# Computed band gap and lattice parameter c of selected crystals of space group P-1 that contain silicon

Using SIESTA at the PBEsol level, we calculated the band gap and lattice parameter c of 6 crystals of space group P-1 that contain silicon. The values are listed below.

```
crystal     band gap (eV)  c (Å)
NiPd2PtSi4          0.000  6.877
ZrTiSi4             0.000  7.240
Ba2Si3Ge            0.000  7.827
HfSiGeSnO8          1.747  5.478
HfSiSn2O8           2.139  5.031
HfSi2SnO8           2.364  5.295
```

Ba2Si3Ge has the largest lattice parameter c in the table, at 7.827 Å, whereas the smallest lattice parameter c belongs to HfSiSn2O8, at 5.031 Å. On the whole, the lattice parameter c is smaller where the band gap is larger. HfSi2SnO8 and HfSiSn2O8 go against this tendency. The band gap is larger for HfSi2SnO8 (2.364 eV) than for HfSiSn2O8 (2.139 eV), whereas the lattice parameter c of HfSi2SnO8, 5.295 Å, is larger than that of HfSiSn2O8, 5.031 Å. The mean lattice parameter c is 5.268 Å among the 3 crystals that contain oxygen and 7.315 Å among the remainder.